Calculated effective electron mass and band gap for crystals that contain oxygen

For 12 crystals that contain oxygen I give here the effective electron mass and band gap. The values come from my own calculations with rSCAN, run in GPAW. Before these calculations I relaxed the crystal structures with a different method, r2SCAN. Mean atomic masses are taken from the formula of each crystal. They are not calculated results.

| crystal | electron mass (mₑ) | mean atomic mass (u) | band gap (eV) |
|---|---|---|---|
| TiO2 (P6_222) | 1.214 | 27 | 3.9 |
| TiO2 (fluorite) | 0.824 | 27 | 1.5 |
| NaLaCo4O8 (F-43m) | 1.157 | 38 | 1.7 |
| LaYScAlO6 (R3) | 0.694 | 40 | 4.5 |
| NaLuCo4O8 (F-43m) | 0.918 | 40 | 1.7 |
| ScInCu2O4 (C2/m) | 0.536 | 44 | 1.5 |
| LaLuYScO6 (R3) | 0.620 | 54 | 4.4 |
| Cs2NbSbO6 (Fm-3m) | 0.325 | 58 | 1.8 |
| Ba2ScTaO6 (Pmm2) | 0.603 | 60 | 1.7 |
| PbZrO3 (P4mm) | 0.335 | 69 | 2.6 |
| HfO2 (fluorite) | 0.864 | 70 | 4.3 |
| HfPbO3 (P4mm) | 0.319 | 87 | 2.7 |

A higher mean atomic mass mostly goes with a smaller effective electron mass in this table. The effective electron mass of HfO2 is larger than that of ScInCu2O4 (0.864 mₑ against 0.536 mₑ), even though HfO2 has the higher mean atomic mass (70 u against 44 u).

With mean atomic masses of 69 u and 70 u, PbZrO3 and HfO2 are almost alike in this respect. Their effective electron masses, 0.335 mₑ and 0.864 mₑ, are not. No crystal here exceeds the effective electron mass of TiO2 (P6_222), which is 1.214 mₑ, and none falls below that of HfPbO3, which is 0.319 mₑ.